I calculated the band gaps of 14 crystals that contain hafnium with HSE06 in VASP 6.6.1, and the table below lists the results. All geometries come from an earlier relaxation with r2SCAN. Unlike the other columns, the mean atomic mass is not computed but read off the formula.

```
crystal,structure,mean atomic mass (u),band gap (eV)
HfSi2GeO8,P3m1,36.3,5.9
SrHfO3,I4/mcm,62.8,5.6
SrHfO3,P6_3/mmc,62.8,5.3
HfTi3O8,C2/m,37.5,3.4
HfP2S6,Fdd2,48.1,3.4
Ba3HfTi2O9,P4/mmm,55.3,3.1
HfZnCu2Se4,I-42m,85.9,2.0
Hf3N4,I-43d,84.5,1.9
Hf2SeN2,P-3m1,92.8,1.4
HfGeN2O,I4mm,59.0,1.1
Hf3TiSe8,P1,101.3,1.0
ZrHf3Se8,P2/m,104.9,0.7
Sr2ZrHfP4,P-1,71.1,0.0
Zr2HfW3N6,P3,83.0,0.0
```

- The band gap and the mean atomic mass tend to move in opposite directions in this table, although a few rows break the pattern.
- Compare Hf2SeN2 and Sr2ZrHfP4. The band gap of Hf2SeN2 is larger (1.4 eV against 0.0 eV), and still its mean atomic mass is higher (92.8 u against 71.1 u).
- Mean band gap: 0.2 eV over the 3 crystals that contain zirconium, 3.1 eV over all others.

Whether every crystal here can be made is not something these calculations show. Some are only on paper.